**Table of density of states near the Fermi level and work function for films with (110) faces that contain carbon**

Below are 10 films with (110) faces that contain carbon with their density of states near the Fermi level and work function. The values come from calculations with PBEsol, run in Quantum ESPRESSO.

| crystal | crystal structure | film | DOS within 0.2 eV of the Fermi level (states/eV per atom) | work function (eV) |
|---|---|---|---|---|
| ZrNbCN(110) | P4/mmm | 4.5 Å | 0.435 | 2.9 |
| Nb2CN(110) | P4/mmm | 4.4 Å | 0.621 | 3.4 |
| HfTiC2(110) | P4/mmm | 4.5 Å | 0.129 | 3.5 |
| ZrC(110) | rock salt | 11.6 Å | 0.361 | 3.5 |
| Ti8Mn4C3O3(110) | – | 7 Å, Mn at the surface | 0.791 | 3.6 |
| ZrHf4C5(110) | C2/m | 12.3 Å | 0.195 | 3.8 |
| Hf4NbC5(110) | I4/mmm | 9.1 Å | 0.209 | 3.9 |
| TiTa2W2C5(110) | I4/mmm | 8.8 Å | 0.450 | 3.9 |
| Ta2NbC3(110) | – | 9 Å, Nb at the surface | 0.348 | 3.9 |
| Ta2VC3(110) | – | 9 Å, V at the surface | 0.433 | 4.5 |

The work function is largest for Ta2VC3(110) (4.5 eV) and smallest for ZrNbCN(110) (2.9 eV). The work function and the density of states near the Fermi level show no clear relation here. The mean work function is 4.1 eV for the 3 crystals that contain tantalum and 3.5 eV for the rest.